Point defects in crystals that contain platinum: maximum shift of a host atom, outward shift of the neighbours and defect formation energy

The table lists the maximum shift of a host atom, outward shift of the neighbours and defect formation energy of 9 point defects in crystals that contain platinum, calculated with PET-MAD-S 1.6 in UPET 0.3.1.

| crystal | crystal structure | defect | max. shift of a host atom (Å) | mean outward shift of neighbours (Å) | defect formation energy (eV) |
|---|---|---|---|---|---|
| Pt2Sn3 | P6_3/mmc | Sn vacancy (6-fold site), cell of 29 atoms | 0.2 | 0.183 | 0.9 |
| Pt2Ge | P-62m | Pt vacancy (11-fold site), cell of 26 atoms | 0.5 | 0.033 | 0.1 |
| HfPtSi2 | Pmn2_1 | Si-on-Pt antisite, cell of 32 atoms | 0.2 | 0.032 | 2.7 |
| YGa3Pt | I-4m2 | Pt-on-Ga antisite (5-fold site), cell of 25 atoms | 0.3 | 0.014 | −0.7 |
| Al10CuPt4 | I4/mmm | Al vacancy (site 1 of 3), cell of 29 atoms | 0.0 | −0.007 | 2.6 |
| LiIn2Pt | Heusler | Li-on-In antisite, cell of 32 atoms | 0.1 | −0.046 | −0.5 |
| Ti3PtSi4 | Pm | Ti vacancy (site 2 of 3), cell of 31 atoms | 0.2 | −0.054 | 2.3 |
| ZrPtSi2 | Pmc2_1 | Pt-on-Zr antisite, cell of 32 atoms | 0.9 | −0.067 | 0.1 |
| PdPtSi2 | Pmc2_1 | Pt vacancy, −2% biaxial strain in the (001) plane, cell of 31 atoms | 0.2 | −0.102 | 2.0 |

Of all entries, the Sn vacancy in Pt2Sn3 has the largest outward shift of the neighbours (0.183 Å) and the Pt vacancy in PdPtSi2 the smallest outward shift of the neighbours (−0.102 Å). Sorting the rows by outward shift of the neighbours leaves the maximum shift of a host atom without any recognisable pattern. The 4 crystals that contain silicon have a mean outward shift of the neighbours of −0.048 Å, the others a mean of 0.035 Å. Only neutral defects are considered. Their energies assume that atoms are exchanged with the pure elements.